**Calculated elastic constant C12, elastic constant C11 and Poisson's ratio of crystals of space group R-3m**

For this exercise we computed the elastic constant C12, elastic constant C11 and Poisson's ratio of 9 crystals of space group R-3m with MACE-MPA-0, using MACE, and collected the results in the following table.

| crystal | C12 (GPa) | C11 (GPa) | Poisson's ratio |
|---|---|---|---|
| Zr4NbN5 | 171.99 | 402 | 0.3077 |
| ScZn2Al3O8 | 114.32 | 301 | 0.2934 |
| LaCdPO | 70.90 | 141 | 0.3120 |
| Ti3Cd2O8 | 105.71 | 251 | 0.3442 |
| HgPb2B2O6 | 124.55 | 137 | 0.4495 |
| Mo3Sb2 | 70.65 | 134 | 0.3524 |
| Y4Hf3SnO14 | 114.18 | 309 | 0.2698 |
| Hf2V3N5 | 167.84 | 388 | 0.2961 |
| GaAlN2 | 130.52 | 456 | 0.2555 |

The Poisson's ratio is highest for HgPb2B2O6, at 0.4495, and lowest for GaAlN2, at 0.2555. As a rule, though not without exceptions, the crystals whose Poisson's ratio is higher are those whose elastic constant C11 is lower.

Contrary to this tendency, Zr4NbN5 has a higher Poisson's ratio than ScZn2Al3O8 (0.3077 against 0.2934), while its elastic constant C11 is higher (402 GPa against 301 GPa). A mean Poisson's ratio of 0.2864 is found for the 3 crystals that contain nitrogen, against 0.3369 for all the others. With Poisson's ratios of 0.3077 and 0.3120, Zr4NbN5 and LaCdPO are practically alike in this respect, but their elastic constants C11 of 402 GPa and 141 GPa are clearly apart.